**How point defects in crystals that contain vanadium compare in maximum shift of a host atom, density of states near the Fermi level and outward shift of the neighbours**

The maximum shift of a host atom, density of states near the Fermi level and outward shift of the neighbours of 8 point defects in crystals that contain vanadium fill the table below. None of these numbers is measured. The unnamed code computes them all with PBEsol.

```
crystal,crystal structure,defect,max. shift of a host atom (Å),DOS within 0.4 eV of the Fermi level (states/eV per atom),mean outward shift of neighbours (Å)
NbVN2,P-6,"Nb vacancy (site 1 of 3), cell of 35 atoms",0.2,0.24,0.1
Nb2VWO8,Cmm2,"Nb vacancy (site 2 of 2), cell of 23 atoms",0.4,0.25,0.1
Hf2TiVO8,P2/m,"O vacancy (next to 2 Hf and 1 Ti), cell of 23 atoms",0.2,0.34,0.1
ZrVSe4,Pc,"Se vacancy (site 1 of 4), cell of 23 atoms",0.2,0.38,0.1
Ta3V3B4,P2/m,"B vacancy (site 1 of 2), cell of 29 atoms",0.1,0.45,0.1
TaV2MoC4,C2/m,"Mo-on-V antisite, cell of 32 atoms",0.1,0.46,0.0
V6O7F5,Amm2,"O vacancy (site 1 of 3), cell of 35 atoms",0.3,0.57,-0.2
V4W3,I4/mmm,"V vacancy (site 2 of 2), cell of 34 atoms",0.1,1.03,-0.1
```

The highest density of states near the Fermi level belongs to the V vacancy in V4W3 (1.03 states/eV per atom) and the lowest to the Nb vacancy in NbVN2 (0.24 states/eV per atom). Where the density of states near the Fermi level is higher, the outward shift of the neighbours tends to be smaller. With a density of states near the Fermi level of 1.03 states/eV per atom, the V vacancy in V4W3 outranks the O vacancy in V6O7F5 at 0.57 states/eV per atom. Its outward shift of the neighbours, however, comes out larger: -0.1 Å for the V vacancy in V4W3 against -0.2 Å for the O vacancy in V6O7F5.